This table holds the elastic constant C44, mean nearest-neighbour distance and shear modulus that I calculated for 8 crystals of four elements. The calculations were done with MACE-MPA-0 in MACE.

```
crystal              C44 (GPa)  mean nearest-neighbour distance (Å)  shear modulus (GPa)
La2CoNiTe6 (R-3)         17.30                               2.7885                   18
Cs2Mg3SeN2 (P6/mmm)       1.86                               2.5713                    4
Ni4CuAgSn2 (R-3m)        28.23                               2.5679                   29
AlInBAs3 (P3m1)          22.41                               2.3368                   26
Ga2CuPS2 (I-4m2)         41.22                               2.3363                   31
RbKNb2O6 (P4mm)          27.68                               2.1095                   22
Na2TiMoO6 (P4/mmm)       69.99                               2.0567                   93
Y2AlInO6 (R3)            68.29                               2.0415                   67
```

Of all the crystals, Na2TiMoO6 has the highest shear modulus, at 93 GPa, and Cs2Mg3SeN2 has the lowest, at 4 GPa. In most cases I see a higher elastic constant C44 go along with a higher shear modulus. An exception is AlInBAs3: its shear modulus (26 GPa) is higher than that of RbKNb2O6 (22 GPa), yet its elastic constant C44 (22.41 GPa) is lower than that of RbKNb2O6 (27.68 GPa).